We report change in volume per atom and distance to the site's neighbours of 7 point defects in crystals that contain molybdenum, all computed with PET-OMat-S using UPET.

| crystal | crystal structure | defect | change in volume (%) | mean distance to neighbours (Å) |
|---|---|---|---|---|
| W3MoSi8 | Pmmm | Ge-doped, cell of 24 atoms | 0.76 | 2.6590 |
| W2MoSi6 | C222 | V-doped, cell of 36 atoms | −0.56 | 2.5921 |
| Mo5SiB2 | I4/mcm | 10% Cr | −2.21 | 2.3361 |
| WMoN2 | Pmc2_1 | 12.5% Ta | 0.35 | 2.2056 |
| W2Mo5 | C2/m | Ta-doped, cell of 28 atoms | 0.47 | 2.7682 |
| Li2TiMoO6 | R3 | 12.5% Zn | 0.33 | 2.1314 |
| Ca2WMoO8 | C2 | 6.25% N | 1.27 | 1.8808 |

The change in volume per atom ranges from −2.21 % for Mo5SiB2 with 10% Cr to 1.27 % for Ca2WMoO8 with 6.25% N. Here the distance to the site's neighbours does not follow the change in volume per atom in any evident way. A mean change in volume per atom of −0.67 % holds for the 3 crystals that contain silicon, compared with 0.60 % for the others.